# Table of band gap and lattice parameter a: crystals of space group P4_2/mcm

We ran PBEsol calculations in VASP 6.6.1 for 17 crystals of space group P4_2/mcm, and the table shows the resulting band gap and lattice parameter a.

<table>
<tr><th>crystal</th><th>band gap (eV)</th><th>a (Å)</th></tr>
<tr><td>Cs2TiAg2Te4</td><td>0.883</td><td>6.41</td></tr>
<tr><td>Cs2TiAg2Se4</td><td>1.228</td><td>6.13</td></tr>
<tr><td>Cs2TiAg2S4</td><td>1.448</td><td>5.93</td></tr>
<tr><td>SrHf2PbO6</td><td>3.242</td><td>5.72</td></tr>
<tr><td>ZrWC</td><td>0.000</td><td>5.52</td></tr>
<tr><td>Bi2O3</td><td>0.000</td><td>5.44</td></tr>
<tr><td>KBiF6</td><td>2.995</td><td>5.41</td></tr>
<tr><td>LaAl2BiO6</td><td>2.848</td><td>5.31</td></tr>
<tr><td>Y2O3</td><td>0.523</td><td>5.31</td></tr>
<tr><td>KTaF6</td><td>6.365</td><td>5.27</td></tr>
<tr><td>KNbF6</td><td>5.562</td><td>5.26</td></tr>
<tr><td>KSbF6</td><td>5.031</td><td>5.25</td></tr>
<tr><td>Sb2O3</td><td>0.000</td><td>5.22</td></tr>
<tr><td>ScAl2BiO6</td><td>2.462</td><td>5.21</td></tr>
<tr><td>Sc2O3</td><td>0.458</td><td>4.98</td></tr>
<tr><td>As2O3</td><td>0.000</td><td>4.94</td></tr>
<tr><td>P2O3</td><td>0.000</td><td>4.69</td></tr>
</table>

Averaged over the 4 crystals that contain fluorine, the band gap is 4.988 eV. For the remaining crystals it is 1.007 eV. For these crystals, band gap and lattice parameter a vary largely independently of each other.